Below, 17 crystals of three elements are listed together with their density of states near the Fermi level, longitudinal speed of sound and mean nearest-neighbour distance, which were obtained from PBE calculations in the unnamed code.

```
crystal,structure,DOS within 0.2 eV of the Fermi level (states/eV per atom),longitudinal speed of sound (km/s),mean nearest-neighbour distance (Å)
Y2InPb5,I4/mmm,0.6,2.667,3.420
LaInAu,P-62m,0.5,3.388,3.038
GaAlSb2,C2/m,0.3,3.877,2.860
LaZnPt2,P4/mmm,0.4,3.322,2.845
TiAlIr2,P4/mmm,0.4,5.312,2.678
NaZrS2,R3m,0.4,5.247,2.676
LiZnPt2,P4/mmm,0.2,3.868,2.600
TiCo2Mo,Heusler,0.7,5.996,2.598
InBSb2,P-4m2,0.1,3.933,2.498
Sc2CN,R-3m,0.5,8.660,2.281
Nb3CN2,P-6m2,0.4,8.250,2.233
TaNbN2,P4/mmm,0.4,6.439,2.208
TiNb3N4,Imm2,0.4,8.609,2.202
Ti3InN4,Pm-3m,0.5,8.254,2.191
Hf3Ti2N5,C2/m,0.4,6.621,2.184
WMoN2,P6_3/mmc,0.4,7.128,2.177
YVO3,cubic perovskite,0.7,6.024,2.070
```

A tendency is seen for the mean nearest-neighbour distance to fall as the longitudinal speed of sound rises: a higher longitudinal speed of sound mostly goes with a smaller mean nearest-neighbour distance. One exception is given by Sc2CN, whose longitudinal speed of sound (8.660 km/s) is higher than that of YVO3 (6.024 km/s) while its mean nearest-neighbour distance (2.281 Å) is larger than that of YVO3 (2.070 Å). Among the crystals, 7 contain nitrogen. Their mean longitudinal speed of sound is 7.709 km/s, against 4.363 km/s for the remainder.